## Crystals that contain ruthenium, calculated Fermi velocities

The table lists Fermi velocities for 6 crystals that contain ruthenium, calculated with PBEsol in Quantum ESPRESSO. Geometries come from an earlier relaxation with LDA. Mean atomic mass is taken from the formula alone.

```
crystal,mean atomic mass (u),mean Fermi velocity (×10⁵ m/s)
Ga2NiRu (P4/mmm),74.8,5.5
Al2CuRu (P4/mmm),54.6,6.5
Al2PdRu (P4/mmm),65.4,7.7
Al2NiRu (P4/mmm),53.4,5.4
RuWN2 (Pmm2),78.2,3.1
Al2CoRu (P4/mmm),53.5,3.9
```

No clear relation between mean atomic mass and Fermi velocity shows in this table. Of all entries, Al2PdRu has the highest Fermi velocity, 7.7 ×10⁵ m/s, and RuWN2 the lowest Fermi velocity, 3.1 ×10⁵ m/s.